Band gap, bulk modulus, density and mean nearest-neighbour distance for a set of crystals of three elements

We calculated the band gap, bulk modulus, density and mean nearest-neighbour distance for 14 crystals of three elements and collected the results in the table below. The method was AM05, and the program was Quantum ESPRESSO 7.5.

\begin{tabular}{lrrrrr}
\hline
crystal & structure & band gap (eV) & bulk modulus (GPa) & density (g/cm³) & mean nearest-neighbour distance (Å) \\
\hline
VFeBi & half-Heusler & 0.3 & 157.25 & 10.5 & 2.532 \\
LuYO3 & P3m1 & 4.4 & 153.50 & 8.2 & 2.216 \\
ZrCoAs & half-Heusler & 1.2 & 168.76 & 7.8 & 2.495 \\
Li2AlPt & F-43m & 0.0 & 90.62 & 7.3 & 2.595 \\
VFeP & half-Heusler & 0.3 & 237.43 & 6.2 & 2.282 \\
BaGeO3 & Amm2 & 1.1 & 66.91 & 6.0 & 1.965 \\
GaInAs2 & P-4m2 & 0.0 & 60.43 & 5.4 & 2.518 \\
CsGeI3 & cubic perovskite & 0.4 & 18.78 & 4.7 & 3.193 \\
MgCdTe2 & P-4m2 & 1.5 & 36.68 & 4.7 & 2.807 \\
MgCdSe2 & P-4m2 & 1.5 & 47.25 & 4.5 & 2.598 \\
CsGeBr3 & cubic perovskite & 0.5 & 23.56 & 4.4 & 2.989 \\
CsGeCl3 & cubic perovskite & 0.8 & 27.58 & 3.6 & 2.849 \\
CaLiP & P-62m & 1.3 & 51.54 & 2.3 & 2.743 \\
TiCO4 & F-43m & 3.5 & 138.20 & 2.1 & 1.448 \\
\hline
\end{tabular}

The highest bulk modulus in the table belonged to VFeP, with 237.43 GPa, and the lowest to CsGeI3, with 18.78 GPa. Next we compared the mean nearest-neighbour distance with the bulk modulus. Crystals with a larger mean nearest-neighbour distance mostly had a lower bulk modulus, though not in every case. The trend breaks for VFeBi and BaGeO3. Although the mean nearest-neighbour distance of VFeBi is larger (2.532 Å, compared with 1.965 Å for BaGeO3), the bulk modulus of VFeBi is higher (157.25 GPa, compared with 66.91 GPa). A second case that broke the pattern involved ZrCoAs and TiCO4. For ZrCoAs we obtained a mean nearest-neighbour distance of 2.495 Å and a bulk modulus of 168.76 GPa, and for TiCO4 a mean nearest-neighbour distance of 1.448 Å and a bulk modulus of 138.20 GPa. So ZrCoAs had the larger mean nearest-neighbour distance, but its bulk modulus was higher. We split the table into two groups. The 3 crystals that contain caesium had a mean bulk modulus of 23.31 GPa, and the rest had a mean of 109.87 GPa.